For 13 crystals of three elements I computed the density and mean nearest-neighbour distance with PET-OMat-S in UPET 0.3.1. The table gives the results. Unlike the other columns, the mean atomic mass follows directly from the formula.

```
crystal  structure  density (g/cm³)  mean nearest-neighbour distance (Å)  mean atomic mass (u)
SiGeO4        Pmma              2.4                               1.6516                  27.5
MoSi2C3     P6_3mc              4.6                               1.9138                  31.4
SrMgO2        Pnma              4.4                               2.1813                  36.0
TiNbSi4       C2/m              4.7                               2.5053                  42.2
GaIn3O6         Pm              6.5                               2.0583                  51.0
Ti2VFe3      P-3m1              6.9                               2.5053                  52.4
CrAuO2        R-3m              9.2                               2.0461                  70.2
LaGaNi4      P-6m2              8.2                               2.5286                  73.9
MnCoPd2       Pmmm              9.7                               2.6793                  81.7
LaGa2Co       Cmcm              7.1                               2.6233                  84.3
CuPdSn      I4/mmm              9.3                               2.6765                  96.2
AlCuIr2       P3m1             14.1                               2.6043                 118.7
La2BiN      P4/nmm              7.4                               2.6326                 125.2
```

At the top of the range in mean nearest-neighbour distance is MnCoPd2 with 2.6793 Å, at the bottom SiGeO4 with 1.6516 Å. In general, where the mean nearest-neighbour distance is larger, the mean atomic mass tends to be higher too. This does not hold for TiNbSi4 and CrAuO2. With 2.5053 Å against 2.0461 Å, TiNbSi4 has the larger mean nearest-neighbour distance, yet its mean atomic mass is lower: 42.2 u against 70.2 u. I find a further exception in AlCuIr2 and MnCoPd2. For AlCuIr2 I get a mean nearest-neighbour distance of 2.6043 Å and a mean atomic mass of 118.7 u, whereas MnCoPd2, with the larger mean nearest-neighbour distance of 2.6793 Å, has a mean atomic mass of 81.7 u, which is lower. LaGa2Co and La2BiN are almost equal in mean nearest-neighbour distance, at 2.6233 Å and 2.6326 Å. Their mean atomic masses, 84.3 u and 125.2 u, are clearly apart.